## Maximum atomic spin moment and maximum gap near the Fermi level for a set of point defects in crystals that contain oxygen

The maximum atomic spin moment and maximum gap near the Fermi level of 10 point defects in crystals that contain oxygen were calculated with PBEsol in GPAW, and the results are collected in the following table. Prior to these calculations, all structures were relaxed with r2SCAN.

| crystal | crystal structure | defect | max. spin moment of an atom (μB) | max. gap near the Fermi level (eV) |
|---|---|---|---|---|
| SiO2 | I-42d | H-doped, cell of 24 atoms | 0.19 | 3.4 |
| TiO2 | P6_222 | 5.56% Br | 0.24 | 3.3 |
| NaMgBO3 | C2/c | 25% Ge | 0.15 | 2.7 |
| ZrHfTi2O8 | Pm | N-doped, cell of 24 atoms | 0.28 | 1.8 |
| MgMn2O8 | – | W-doped, sheet, cell of 33 atoms | 0.25 | 1.8 |
| Li3BiO4 | P2/c | 6.25% F | 0.15 | 1.7 |
| MoPO5 | P4/n | 5% N | 0.76 | 1.6 |
| MnH4Cl2O2 | C2/m | S-doped, cell of 36 atoms | 4.39 | 0.6 |
| SnSiO4 | Cmmm | 25% N | 0.32 | 0.5 |
| WO3 | P4/ncc | Au-doped, cell of 32 atoms | 0.36 | 0.3 |

Maximum atomic spin moment and maximum gap near the Fermi level are negatively correlated in this set: crystals whose maximum atomic spin moment is larger mostly have a smaller maximum gap near the Fermi level. TiO2 with 5.56% Br and Li3BiO4 with 6.25% F run counter to this tendency. With 0.24 μB, TiO2 with 5.56% Br has a larger maximum atomic spin moment than Li3BiO4 with 6.25% F with 0.15 μB, but a larger maximum gap near the Fermi level: 3.3 eV compared with 1.7 eV.